LDA calculations performed in VASP 6.6.1 provide the densities of states near the Fermi level of the 11 crystals of space group Cmcm collected here. All values refer to crystal structures that had been relaxed with r2SCAN in an earlier step. No calculation is needed for the mean atomic mass, which follows from the composition given by the formula.

```
crystal	mean atomic mass (u)	DOS within 0.2 eV of the Fermi level (states/eV per atom)
ZrPb2	169	0.393
NaHg	112	0.365
ZrSn2	110	0.365
SrGa3Pd	81	0.316
ZrGe2	79	0.276
ZrGa2	77	0.604
ZrCu2	73	0.973
LaNiSi2	63	0.443
FeCo3Ge	61	1.134
SrRuO3	47	0.636
SrCuO2	46	0.765
```

- With 1.134 states/eV per atom, FeCo3Ge has the highest density of states near the Fermi level of all entries, whereas the density of states near the Fermi level of ZrGe2, 0.276 states/eV per atom, is the lowest.
- A higher density of states near the Fermi level is, for most entries, accompanied by a lower mean atomic mass.
- One exception concerns ZrPb2 and ZrGe2. The density of states near the Fermi level is higher for ZrPb2 (0.393 states/eV per atom) than for ZrGe2 (0.276 states/eV per atom), whereas the mean atomic mass is higher for ZrPb2 (169 u) than for ZrGe2 (79 u).
- Descending the group gives ZrGe2 0.276 states/eV per atom, ZrSn2 0.365 states/eV per atom, ZrPb2 0.393 states/eV per atom, that is, a density of states near the Fermi level that grows with every step.